Minimum direct gap, electron affinity and ionisation energy in a set of films with (100) faces

For 11 films with (100) faces, the minimum direct gap, electron affinity and ionisation energy were calculated with HSEsol using VASP. The results are collected in the following table. Prior to these calculations, the structures had been relaxed with r2SCAN.

```
crystal          crystal structure    film  minimum direct gap (eV)  electron affinity (eV)  ionisation energy (eV)
HfTiO4(100)                  I-4m2   7.8 Å                    4.909                   3.392                   7.962
MgZn3CdSe5(100)               Imm2   8.2 Å                    2.696                   3.695                   6.392
Ag2HgSiTe4(100)              I-42m  12.6 Å                    1.515                   4.475                   5.902
Cd5TeSe2S2(100)              I-4m2   6.5 Å                    1.993                   3.891                   5.884
Hf2N2O(100)                   C2/m  17.7 Å                    3.167                   2.605                   5.596
AlIn2As3(100)                I-4m2   8.4 Å                    1.715                   3.805                   5.469
In3SbAsP(100)                 Imm2   8.9 Å                    1.248                   3.898                   5.146
GaIn4As5(100)                  I-4  14.2 Å                    1.355                   3.709                   5.010
HfSiSe(100)                 P4/nmm   7.2 Å                    0.227                   4.620                   4.819
YSc2InN4(100)               I4/mmm  11.6 Å                    2.027                   2.397                   4.300
LaZnSbO(100)                P4/nmm   8.4 Å                    1.184                   2.186                   3.367
```

In general, the minimum direct gap is larger where the ionisation energy is higher. Against this tendency, Ag2HgSiTe4(100) has a higher ionisation energy than YSc2InN4(100) (5.902 eV and 4.300 eV) but a smaller minimum direct gap (1.515 eV and 2.027 eV). The crystals HfTiO4(100) and HfSiSe(100) mark the two ends of the range in minimum direct gap, with 4.909 eV and 0.227 eV, respectively.